# Volume per atom, band gap and density for a set of crystals that contain yttrium

For 7 crystals that contain yttrium we calculated the volume per atom, band gap and density with AM05, using VASP, and collected the results in the table below. No calculation went into the mean atomic mass. It is derived from the formula of each crystal.

| crystal | volume per atom (Å³) | band gap (eV) | density (g/cm³) | mean atomic mass (u) |
|---|---|---|---|---|
| Li2YB2C (I4/mmm) | 12.6 | 0.000 | 2.99 | 22.74 |
| YAlBN3 (P3m1) | 11.1 | 1.667 | 4.21 | 28.12 |
| Y2Sc2O (P4/mmm) | 21.0 | 0.000 | 4.50 | 56.74 |
| Y2Te2O (P-6m2) | 26.9 | 0.419 | 5.54 | 89.80 |
| LaY3N4 (Pm-3m) | 15.3 | 0.000 | 6.25 | 57.71 |
| LaYN2 (P4/mmm) | 16.3 | 0.000 | 6.53 | 63.96 |
| Y2AlIn3N6 (Cm) | 12.6 | 0.620 | 6.96 | 52.77 |

Across the table, a higher mean atomic mass tends to go with a larger volume per atom. YAlBN3 and Li2YB2C go against this tendency. YAlBN3 has the higher mean atomic mass of the two (28.12 u against 22.74 u), yet its volume per atom (11.1 Å³) is smaller than that of Li2YB2C (12.6 Å³). The largest volume per atom here is that of Y2Te2O, 26.9 Å³, and the smallest is that of YAlBN3, 11.1 Å³. The 4 crystals that contain nitrogen have a mean volume per atom of 13.8 Å³. The others have a mean of 20.2 Å³.